Listed below are 7 crystals of three elements with their transverse speed of sound and minimum direct gap, as computed with PBE in GPAW.

| crystal | transverse speed of sound (km/s) | minimum direct gap (eV) |
|---|---|---|
| Al5AuS8 (F-43m) | 3.0 | 1.130 |
| ZnCd2Se3 (I-4m2) | 1.9 | 0.623 |
| NaSnP (P6_3mc) | 2.2 | 1.038 |
| Li3SbTe4 (P-43m) | 1.0 | 0.878 |
| B3SbAs2 (Imm2) | 4.4 | 1.421 |
| NbTlC2 (P6_3mc) | 2.0 | 0.481 |
| SrTiO3 (R3m) | 3.4 | 2.613 |

- The transverse speed of sound ranges from 1.0 km/s for Li3SbTe4 to 4.4 km/s for B3SbAs2.
- Crystals with a higher transverse speed of sound generally have a larger minimum direct gap as well.
- Although NbTlC2 has a higher transverse speed of sound than Li3SbTe4 (2.0 km/s and 1.0 km/s), its minimum direct gap of 0.481 eV is smaller than the 0.878 eV of Li3SbTe4.